The table below gives the density and volume per atom of 6 elemental crystals, calculated with PBE+MBD in VASP.

| crystal | structure | density (g/cm³) | volume per atom (Å³) |
|---|---|---|---|
| C | P6_3/mmc | 3.5 | 5.6 |
| B | Pm-3m | 2.7 | 6.5 |
| Ge | diamond | 5.2 | 23.3 |
| Pb | fcc | 11.4 | 30.3 |
| Te | R-3m | 6.6 | 32.1 |
| Te | P4/nmm | 5.7 | 37.0 |

There is a general tendency for the density to be higher where the volume per atom is larger. This does not hold for Te (P4/nmm) and Pb. The volume per atom of Te (P4/nmm) is larger, at 37.0 Å³ against 30.3 Å³, but its density is lower, at 5.7 g/cm³ against 11.4 g/cm³. To obtain the density, one divides the mean atomic mass (in u) by the volume per atom (in Å³) and multiplies the result by 1.6605, which gives g/cm³. The density is highest for Pb and lowest for B, at 11.4 g/cm³ and 2.7 g/cm³.